Record of density of states near the Fermi level, density and mean nearest-neighbour distance for crystals of space group P4/mmm that contain phosphorus

Calculated values of density of states near the Fermi level, density and mean nearest-neighbour distance for 16 crystals of space group P4/mmm that contain phosphorus are given below. All runs used PBEsol in VASP. Not all of these crystals have necessarily been made. Some exist only on paper, and the calculations did not decide the question.

| crystal | DOS within 0.2 eV of the Fermi level (states/eV per atom) | density (g/cm³) | mean nearest-neighbour distance (Å) |
|---|---|---|---|
| Li5MgP | 0.3 | 1.171 | 2.6254 |
| Na2Mg3P2S | 0.2 | 2.356 | 2.6134 |
| Sc2PCl3 | 0.3 | 2.866 | 2.5080 |
| Mg4PbAs2P2 | 0.6 | 3.924 | 2.6189 |
| BaSrPCl | 0.1 | 3.956 | 3.1257 |
| Mg4PbSb2P2 | 0.6 | 4.264 | 2.6693 |
| LaYP2 | 0.1 | 4.928 | 2.8951 |
| Mg4PbBi2P2 | 0.6 | 5.322 | 2.6890 |
| Ga2PBr | 0.3 | 5.331 | 2.9429 |
| ZrZn4As2P2 | 0.2 | 5.413 | 2.4563 |
| LiZn4Bi2P | 0.2 | 5.620 | 2.6156 |
| BaTaPO2 | 0.2 | 7.495 | 2.3214 |
| HfTiPC | 0.4 | 7.998 | 2.3405 |
| Cu6AsP | 0.3 | 8.364 | 2.5408 |
| Tl2PBr | 0.4 | 8.640 | 3.1971 |
| LiPt4Bi2P | 0.5 | 10.816 | 2.5672 |

- The density ranged from 1.171 g/cm³ for Li5MgP up to 10.816 g/cm³ for LiPt4Bi2P.
- No clear relation between the mean nearest-neighbour distance and the density was seen in this table.
- The mean nearest-neighbour distance of Sc2PCl3 (2.5080 Å) was close to that of Cu6AsP (2.5408 Å). Their density still differed clearly, at 2.866 g/cm³ against 8.364 g/cm³.